**The band gaps of crystals of three elements from calculation**

I ran PBEsol calculations in GPAW for 10 crystals of three elements, and the table gives their band gaps. For the structures, I used the result of a relaxation with r2SCAN+rVV10 done before these runs. The mean atomic mass is fixed by the formula of each crystal, so it is not an output of the calculations.

| crystal | structure | mean atomic mass (u) | band gap (eV) |
|---|---|---|---|
| ReMo3S8 | Pmm2 | 61 | 0.0 |
| SnPbTe2 | Amm2 | 145 | 0.2 |
| HfPdS4 | P2/m | 69 | 0.2 |
| Ge2TeSe | Pmn2_1 | 88 | 0.4 |
| Ge2TeSe | P2_1/m | 88 | 0.5 |
| Ge2SeS | Pm | 64 | 0.9 |
| Ge2SeS | Pmn2_1 | 64 | 0.9 |
| AlGa2N3 | Fmm2 | 35 | 1.1 |
| ZnSnO2 | P4mm | 54 | 1.4 |
| AlB2N3 | C2/m | 15 | 2.9 |

The mean atomic mass and the band gap tend to move in opposite directions in this set. Against this trend, Ge2TeSe (P2_1/m) has a band gap of 0.5 eV, which is larger than the 0.0 eV of ReMo3S8, although its mean atomic mass of 88 u is higher than the 61 u of ReMo3S8.

With PBEsol, calculated band gaps usually come out smaller than the measured values.